The values of work function and net spin moment per atom shown here for 7 films that contain nickel were obtained from calculations with RPBE, run in SIESTA. The geometries of the crystals come from an earlier relaxation with PBE.

```
crystal        crystal structure                     film  work function (eV)  net moment per atom (μB)
TaNi2Cu3(111)                  –  13 Å, Ta at the surface               3.180                      0.16
NiAu2Pd(110)              P4/mmm                    6.2 Å               4.755                      0.19
InNi3(111)            Cu3Au type                    4.3 Å               4.257                      0.32
NiO(001)               rock salt                    8.4 Å               4.025                      0.92
FeNi(001)                   Cccm                    8.7 Å               3.609                      1.76
FeCoNi(100)                 Imm2                    3.7 Å               3.786                      1.84
Fe4Ni3(110)                 C2/m                    3.9 Å               4.120                      1.92
```

Sorting the crystals by net spin moment per atom does not bring any clear order into their work functions. Among these crystals, Fe4Ni3(110) has the largest net spin moment per atom, 1.92 μB, and TaNi2Cu3(111) has the smallest, 0.16 μB. The mean net spin moment per atom is 1.84 μB for the 3 crystals that contain iron and 0.40 μB for all other entries.